Computed change in volume per atom, distance to the site's neighbours and substitution energy of some point defects in crystals that contain selenium

Here we compare 14 point defects in crystals that contain selenium by their change in volume per atom, distance to the site's neighbours and substitution energy. The values are not measured but calculated, with PET-OMAD-S in UPET.

\begin{tabular}{lrrrrr}
\hline
crystal & crystal structure & defect & change in volume (\%) & mean distance to neighbours (Å) & substitution energy (eV) \\
\hline
NiSe2 & Pa-3 & P-doped, cell of 24 atoms & -1.124 & 2.34 & -0.1 \\
CuRh2Se4 & spinel & Pt-doped, cell of 28 atoms & 0.697 & 2.50 & 0.0 \\
Se & C2 & As-doped, +2\% biaxial strain in the (11-20) plane, cell of 24 atoms & -0.300 & 2.54 & 0.1 \\
Cu3SbSe4 & I-42m & P-doped, cell of 32 atoms & -2.521 & 2.33 & 0.2 \\
Zn2TeSe & P-4m2 & Cl-doped, cell of 32 atoms & 0.793 & 2.66 & 0.3 \\
Cu3Se2 & Cmm2 & I-doped, cell of 30 atoms & 2.463 & 2.84 & 0.4 \\
PdSbSe & P2\_13 & Br-doped, cell of 24 atoms & 1.142 & 2.74 & 0.4 \\
ZnCdSe2 & R3m & In-doped, cell of 28 atoms & 2.464 & 2.65 & 0.6 \\
Ta4SeS & P4mm & P-doped, cell of 24 atoms & -0.320 & 2.55 & 0.6 \\
PbSe2 & I4/mcm & As-doped, cell of 24 atoms & -0.247 & 2.40 & 0.7 \\
Sc2SeO2 & I4/mmm & I-doped, cell of 25 atoms & 2.652 & 3.36 & 0.7 \\
TiSe & NiAs type & Te-doped, cell of 36 atoms & 1.521 & 2.71 & 1.3 \\
InCuSe2 & I-42d & Rh-doped, cell of 32 atoms & -2.375 & 2.40 & 1.7 \\
MgSc2Se4 & I4\_1/amd & Cu-doped, cell of 28 atoms & -2.163 & 2.42 & 2.4 \\
\hline
\end{tabular}

No crystal in the table exceeds I-doped Sc2SeO2 in change in volume per atom, which reaches 2.652 % there, and none falls below P-doped Cu3SbSe4, at -2.521 %. There is a tendency for distance to the site's neighbours and change in volume per atom to go together: a larger distance to the site's neighbours generally comes with a larger change in volume per atom.

Compare Br-doped PdSbSe with In-doped ZnCdSe2. The distance to the site's neighbours of Br-doped PdSbSe is 2.74 Å, that of In-doped ZnCdSe2 2.65 Å, and yet the change in volume per atom of Br-doped PdSbSe (1.142 %) is smaller than that of In-doped ZnCdSe2 (2.464 %). Another counter-example is provided by P-doped Ta4SeS and Pt-doped CuRh2Se4. Of the two, P-doped Ta4SeS has the larger distance to the site's neighbours (2.55 Å against 2.50 Å), but its change in volume per atom (-0.320 %) is smaller than that of Pt-doped CuRh2Se4 (0.697 %).

Defect energies here refer to neutral defects, where atoms are exchanged with the pure elements.